**Table of substitution energy, maximum atomic spin moment and change in volume per atom for indium-doped crystals that contain oxygen**

The unnamed code was used to calculate the substitution energy, maximum atomic spin moment and change in volume per atom of 11 indium-doped crystals that contain oxygen with r2SCAN, and the results were entered in the table.

| crystal | crystal structure | defect | substitution energy (eV) | max. spin moment of an atom (μB) | change in volume (%) |
|---|---|---|---|---|---|
| PbO2 | Pbcn | In-doped, cell of 24 atoms | −0.236 | 0.47 | 0.379 |
| ZrO2 | P2_1/c | In-doped, cell of 48 atoms | 8.225 | 0.12 | 0.531 |
| ZrHf3O8 | P-42m | In-doped, cell of 48 atoms | 8.252 | 0.04 | 0.734 |
| SnO2 | Pbcn | In-doped, cell of 24 atoms | 2.454 | 0.14 | 1.636 |
| CaV2O5 | Pmmn | In-doped, cell of 32 atoms | 3.540 | 0.78 | 1.689 |
| BaNi2As2O8 | R-3 | In-doped, cell of 52 atoms | 0.859 | 1.68 | 1.702 |
| BaLa2PdO5 | P4/mbm | In-doped, cell of 36 atoms | 0.892 | 0.67 | 2.134 |
| CaTiGeO5 | C2/c | In-doped, cell of 32 atoms | 7.135 | 0.28 | 2.963 |
| MgMoO4 | C2/m | In-doped, cell of 24 atoms | 4.468 | 0.23 | 3.221 |
| MgSiO3 | Cmcm | In-doped, cell of 60 atoms | 6.618 | 0.05 | 3.574 |
| Sr2Ti3O8 | C2/m | In-doped, cell of 26 atoms | 7.103 | 0.47 | 3.614 |

The table showed a tendency for crystals of higher substitution energy to have a smaller maximum atomic spin moment. Not every crystal followed this tendency. In-doped Sr2Ti3O8, with a substitution energy of 7.103 eV, had a higher substitution energy than In-doped SnO2 (2.454 eV), yet its maximum atomic spin moment of 0.47 μB was larger than the 0.14 μB of In-doped SnO2.

Defect energies were calculated for neutral defects, with atoms exchanged with the pure elements.